For 13 crystals that contain calcium we ran PBEsol calculations in GPAW 26.7.0. The table shows the resulting mean nearest-neighbour distance and density of states near the Fermi level.

| crystal | mean nearest-neighbour distance (Å) | DOS within 0.2 eV of the Fermi level (states/eV per atom) |
|---|---|---|
| CaMnNiP2 (I-4m2) | 2.379 | 0.58 |
| CaCu2Ge2 (I4/mmm) | 2.570 | 0.31 |
| CaZn3Ga (I4mm) | 2.623 | 0.38 |
| CaPd2As2 (I4/mmm) | 2.640 | 0.37 |
| CaPd2Ge2 (I4/mmm) | 2.645 | 0.51 |
| CaSi (Cmcm) | 2.745 | 0.47 |
| CaLiSi (P4/nmm) | 2.830 | 0.49 |
| CaZn2Pb2 (P4/nmm) | 2.864 | 0.29 |
| CaMn2Te3 (P-3m1) | 2.893 | 0.44 |
| CaTi2Pb2 (P4/nmm) | 2.907 | 1.69 |
| CaLiGa2 (F-43m) | 2.914 | 0.49 |
| CaMnBi2 (P4/nmm) | 3.001 | 0.35 |
| CaLiSn2 (F-43m) | 3.205 | 0.46 |

Among these crystals, CaTi2Pb2 has the highest density of states near the Fermi level (1.69 states/eV per atom) and CaZn2Pb2 the lowest (0.29 states/eV per atom). Sorting by mean nearest-neighbour distance does not bring any clear order into density of states near the Fermi level for this set.